The table covers 9 cadmium-doped crystals. Each row gives change in volume per atom and distance to the site's neighbours as calculated with LDA, using CP2K.

| crystal | crystal structure | defect | change in volume (%) | mean distance to neighbours (Å) |
|---|---|---|---|---|
| GeSb2Te3S | R3m | Cd-doped, cell of 28 atoms | -1.07 | 3.00 |
| Ga3InTeSe3 | P3m1 | Cd-doped, cell of 32 atoms | -0.99 | 2.73 |
| GaInSbAs | R3m | Cd-doped, cell of 28 atoms | -0.83 | 2.67 |
| GaTe | P6_3/mmc | Cd-doped, cell of 32 atoms | 0.14 | 2.69 |
| Ga6SbAs5 | P3m1 | Cd-doped, cell of 36 atoms | 0.48 | 2.56 |
| AlGaBiAs | R3m | Cd-doped, cell of 28 atoms | 0.68 | 2.71 |
| GaP | zinc blende | Cd-doped, cell of 32 atoms | 1.16 | 2.47 |
| ZnInAsSe | R3m | Cd-doped, cell of 28 atoms | 1.43 | 2.64 |
| AlF3 | R-3c | Cd-doped, cell of 32 atoms | 1.96 | 2.09 |

As a rule, though not a strict one, a crystal with a larger distance to the site's neighbours has a smaller change in volume per atom. Compare Cd-doped AlGaBiAs with Cd-doped GaInSbAs. The distance to the site's neighbours is 2.71 Å for Cd-doped AlGaBiAs and 2.67 Å for Cd-doped GaInSbAs. The change in volume per atom is 0.68 % and -0.83 %. So Cd-doped AlGaBiAs has the larger distance to the site's neighbours and yet the larger change in volume per atom. Cd-doped GeSb2Te3S has the largest distance to the site's neighbours in the table, 3.00 Å, and Cd-doped AlF3 the smallest, 2.09 Å. Of the crystals in the table, 3 contain tellurium. Their mean distance to the site's neighbours is 2.81 Å, against 2.52 Å for the others.